## Summary of density of states near the Fermi level, change in volume per atom and distance to the site's neighbours for point defects in crystals that contain cadmium

Calculations with r2SCAN, carried out in VASP, provide the density of states near the Fermi level, change in volume per atom and distance to the site's neighbours of the 13 point defects in crystals that contain cadmium listed below.

| crystal | crystal structure | defect | DOS within 0.4 eV of the Fermi level (states/eV per atom) | change in volume (%) | mean distance to neighbours (Å) |
|---|---|---|---|---|---|
| BaCd11 | I4_1/amd | In-doped, cell of 24 atoms | 0.309 | 0.8 | 3.2562 |
| SrCd | CsCl type | 12.5% Zr | 0.649 | -5.7 | 3.0974 |
| CaCdAu2 | Heusler | Li-doped, cell of 32 atoms | 0.366 | 0.3 | 3.0770 |
| SrInCdSb2 | P3m1 | 8.33% Sn | 0.258 | -0.4 | 2.9268 |
| Mg4CdAg5 | P4/mmm | 12.5% In | 0.251 | 1.0 | 2.8978 |
| Be4CdAu3 | R3 | 12.5% Zn | 0.200 | 3.5 | 2.8365 |
| CdPd5Se | P4/mmm | 20% Pt | 0.329 | 0.2 | 2.8121 |
| Li4Mg3Cd | R-3m | Zn-doped, cell of 32 atoms | 0.346 | -2.2 | 2.8043 |
| Cd3SeS2 | I4/mmm | 25% As | 0.292 | 1.6 | 2.7903 |
| CdPt3 | Cu3Au type | Ga-doped, cell of 32 atoms | 0.773 | -0.8 | 2.7758 |
| CdSnB4 | Pmmm | Al-doped, cell of 24 atoms | 0.253 | -2.7 | 2.6063 |
| CdO | rock salt | Y-doped, cell of 32 atoms | 0.037 | 1.4 | 2.3025 |
| Zn2CdCuO4 | P3m1 | 25% F | 0.231 | 3.5 | 2.2988 |

The data indicate that density of states near the Fermi level and change in volume per atom tend to move in opposite directions. A higher density of states near the Fermi level is mostly accompanied by a smaller change in volume per atom. This does not hold for Li-doped CaCdAu2 and Al-doped CdSnB4. The density of states near the Fermi level is 0.366 states/eV per atom for Li-doped CaCdAu2 and 0.253 states/eV per atom for Al-doped CdSnB4, whereas the change in volume per atom is 0.3 % for Li-doped CaCdAu2 and -2.7 % for Al-doped CdSnB4, so that the change in volume per atom of Li-doped CaCdAu2 is larger. The density of states near the Fermi level ranges from 0.037 states/eV per atom for Y-doped CdO to 0.773 states/eV per atom for Ga-doped CdPt3. Mg4CdAg5 with 12.5% In and Al-doped CdSnB4 have almost equal densities of states near the Fermi level, 0.251 states/eV per atom and 0.253 states/eV per atom. Their changes in volume per atom, however, are clearly different: 1.0 % and -2.7 %.